For 8 crystals of space group I4_1md, density, formation energy and mean nearest-neighbour distance were calculated with PBEsol using VASP and are tabulated below.

| crystal | density (g/cm³) | formation energy (eV/atom) | mean nearest-neighbour distance (Å) |
|---|---|---|---|
| BaInP | 5.38 | -0.604 | 2.8384 |
| GdAgSeS | 6.88 | -1.245 | 2.6641 |
| Sr2S3 | 3.73 | -1.663 | 2.5922 |
| VGeS4 | 3.76 | -0.454 | 2.2739 |
| ZrMoC | 7.63 | -0.347 | 2.0841 |
| VMoN | 8.12 | -0.750 | 2.0084 |
| TaMoO4 | 8.34 | -2.390 | 1.9821 |
| MoPbO4 | 7.18 | -1.624 | 1.9579 |

Crystals with a larger mean nearest-neighbour distance mostly have a lower density. BaInP is an exception: its mean nearest-neighbour distance is larger than that of Sr2S3 (2.8384 Å against 2.5922 Å), yet its density is higher (5.38 g/cm³ against 3.73 g/cm³).